# The Poisson's ratio, transverse speed of sound, longitudinal speed of sound and formation energy of crystals of four elements

The table below lists the Poisson's ratio, transverse speed of sound, longitudinal speed of sound and formation energy of 6 crystals of four elements, all of which were calculated with PW91 in SIESTA 5.4.2.

```
crystal             Poisson's ratio  transverse speed of sound (km/s)  longitudinal speed of sound (km/s)  formation energy (eV/atom)
Li4H3IO3 (P2_1/m)             0.310                               2.0                                 3.7                      -1.665
NaLiNb2O6 (R3)                0.317                               3.1                                 6.0                      -2.708
AlGaAg2Te4 (I-4)              0.340                               1.8                                 3.6                      -0.295
Ba2SnPbO6 (P4/mmm)            0.232                               3.2                                 5.4                      -2.044
ScV2BrN2 (P-6m2)              0.323                               3.3                                 6.5                      -1.190
CsRbZrF6 (P3m1)               0.309                               1.8                                 3.3                      -3.717
```

At -0.295 eV/atom, the formation energy of AlGaAg2Te4 is the highest in the table, whereas CsRbZrF6 has the lowest formation energy, with -3.717 eV/atom. There is a tendency in the table for a higher formation energy to go together with a higher Poisson's ratio, even if not every crystal fits it. Not all crystals fit this pattern, as the case of Li4H3IO3 and NaLiNb2O6 shows: the formation energy of Li4H3IO3 is higher (-1.665 eV/atom against -2.708 eV/atom), while its Poisson's ratio is lower (0.310 against 0.317).